## Point defects in crystals that contain oxygen: defect formation energy, outward shift of the neighbours and maximum atomic spin moment

We run the unnamed code with r2SCAN+D3(BJ) on 13 point defects in crystals that contain oxygen and report their calculated defect formation energy, outward shift of the neighbours and maximum atomic spin moment in the table.

\begin{tabular}{lrrrrr}
\hline
crystal & crystal structure & defect & defect formation energy (eV) & mean outward shift of neighbours (Å) & max. spin moment of an atom (μB) \\
\hline
ZnCdC2O6 & R-3 & C vacancy, cell of 39 atoms & 10.051 & -0.04 & 1.12 \\
KBi2SbO6 & R3 & K vacancy, cell of 39 atoms & 3.667 & -0.03 & 0.14 \\
Ba3MgTaNbO9 & P3m1 & Ba vacancy (site 1 of 3), cell of 29 atoms & 10.341 & 0.03 & 0.39 \\
K3NbO8 & I-42m & K vacancy (12-fold site), cell of 23 atoms & 4.762 & 0.04 & 0.09 \\
Th2SiGeO8 & I-4m2 & Si vacancy, cell of 47 atoms & 16.400 & 0.06 & 0.89 \\
GeO2 & P4\_2/mnm & Ge vacancy, cell of 47 atoms & 13.001 & 0.07 & 0.46 \\
RbBe2BO3F2 & R32 & Be vacancy, cell of 35 atoms & 10.950 & 0.08 & 0.40 \\
Si3SnO8 & C2/m & Si vacancy (site 2 of 2), cell of 47 atoms & 14.939 & 0.10 & 0.64 \\
SrSc2O4 & Cmcm & Sc vacancy, cell of 41 atoms & 13.706 & 0.15 & 0.81 \\
LiHO & P4/nmm & Li vacancy, cell of 47 atoms & 5.521 & 0.15 & 0.07 \\
Ba2LaTaO6 & R-3 & Ba vacancy, cell of 29 atoms & 9.549 & 0.17 & 0.27 \\
ScAlGa2O6 & R3 & Al vacancy, cell of 39 atoms & 12.870 & 0.22 & 0.49 \\
YInCdO4 & R3m & In vacancy, cell of 27 atoms & 8.598 & 0.37 & 0.60 \\
\hline
\end{tabular}

At 1.12 μB, the maximum atomic spin moment of the C vacancy in ZnCdC2O6 exceeds that of every other crystal here, and at 0.07 μB, the maximum atomic spin moment of the Li vacancy in LiHO falls below all the rest. A larger maximum atomic spin moment tends to go with a higher defect formation energy in this set. The C vacancy in ZnCdC2O6 and the Ge vacancy in GeO2 run against this tendency: the C vacancy in ZnCdC2O6 has the larger maximum atomic spin moment of the two (1.12 μB against 0.46 μB), yet its defect formation energy, 10.051 eV, is lower than that of the Ge vacancy in GeO2, 13.001 eV. Each defect is neutral, and its energy counts atoms exchanged with the pure elements.